For 6 crystals of space group P-31m, the lattice parameter a and formation energy were calculated with PET-MAD-S 1.6+D3(BJ). The program used was UPET. The table below shows the results. The mean atomic mass follows from the chemical formula alone, so it is not a calculated result.

| crystal | a (Å) | formation energy (eV/atom) | mean atomic mass (u) |
|---|---|---|---|
| GeBiTe3 | 7.268 | -0.22 | 132.9 |
| BiI3 | 7.521 | -0.80 | 147.4 |
| MgSn2Br6 | 7.130 | -1.24 | 82.3 |
| MgPb2Br6 | 7.246 | -1.40 | 102.0 |
| CaLiAlF6 | 5.039 | -3.57 | 20.9 |
| Li2ZrF6 | 4.913 | -3.73 | 24.3 |

When the crystals are compared by lattice parameter a, those with a larger lattice parameter a mostly also have a higher mean atomic mass. The tendency does not hold for CaLiAlF6 and Li2ZrF6. For CaLiAlF6, the lattice parameter a is 5.039 Å and the mean atomic mass is 20.9 u. For Li2ZrF6, they are 4.913 Å and 24.3 u. So CaLiAlF6 has the larger lattice parameter a but the lower mean atomic mass. Among these crystals, the lattice parameter a ranges from 4.913 Å for Li2ZrF6 to 7.521 Å for BiI3.